In the table, calculated values of the band gaps are given for 12 crystals of two elements. The calculations were performed with the unnamed code at the LDA level. The column for the mean atomic mass is given by the formula and does not depend on the calculations.

```
crystal             mean atomic mass (u)  band gap (eV)
InP (zinc blende)                     73            0.6
ZrOs (CsCl type)                     141            0.0
ZnPt (P4/mmm)                        130            0.0
SnO2 (I-42d)                          50            2.3
TiTe2 (CdI2 type)                    101            0.0
Bi2Te3 (R-3m)                        160            0.1
As2O3 (P2_1/c)                        40            3.2
NaCl (zinc blende)                    29            4.7
PtSn2 (fluorite)                     144            0.0
PtTe (R-3m)                          161            0.0
ZrCl4 (P2/c)                          47            3.3
AuBr (I4_1/amd)                      138            1.2
```

A larger band gap is, in most cases, accompanied by a lower mean atomic mass. Not every pair fits. For Bi2Te3 the band gap is 0.1 eV and the mean atomic mass is 160 u. For ZnPt they are 0.0 eV and 130 u. The mean atomic mass of Bi2Te3 is higher, although its band gap is larger. Averaged over the 3 crystals that contain platinum, the band gap is 0.0 eV. For the remaining crystals, the average is 1.7 eV.